**Crystals that contain strontium: effective hole mass, mean nearest-neighbour distance and transverse speed of sound**

The table gives effective hole mass, mean nearest-neighbour distance and transverse speed of sound for 10 crystals that contain strontium, calculated with r2SCAN in VASP 6.6.1.

\begin{tabular}{lrrrr}
\hline
crystal & structure & hole mass (mₑ) & mean nearest-neighbour distance (Å) & transverse speed of sound (km/s) \\
\hline
Sr4H3F5 & P-43m & 4.787 & 2.5139 & 3.0 \\
SrCaS2 & P4/mmm & 0.539 & 2.9444 & 3.5 \\
SrSe & rock salt & 0.463 & 3.1396 & 2.6 \\
Sr3AsBr3 & Pm-3m & 0.413 & 3.1284 & 2.3 \\
Sr2CaAsBr3 & P4/mmm & 0.398 & 3.0529 & 2.4 \\
SrTe & rock salt & 0.383 & 3.3559 & 2.2 \\
SrCa2AsBr3 & P4/mmm & 0.379 & 3.0080 & 2.5 \\
Sr6BiSbN2 & Fm-3m & 0.238 & 2.8220 & 2.8 \\
SrAlSnH & P3m1 & 0.192 & 2.1868 & 2.8 \\
SrPb3S4 & Pm-3m & 0.159 & 2.9949 & 2.2 \\
\hline
\end{tabular}

A higher transverse speed of sound tends to go with a smaller mean nearest-neighbour distance, with some exceptions. SrSe and SrPb3S4 go against this tendency. The transverse speed of sound of SrSe is 2.6 km/s and that of SrPb3S4 is 2.2 km/s, but the mean nearest-neighbour distance of SrSe, 3.1396 Å, is larger than that of SrPb3S4, 2.9949 Å. Not all of these crystals are necessarily possible to make, which these calculations cannot show, and some exist only on paper.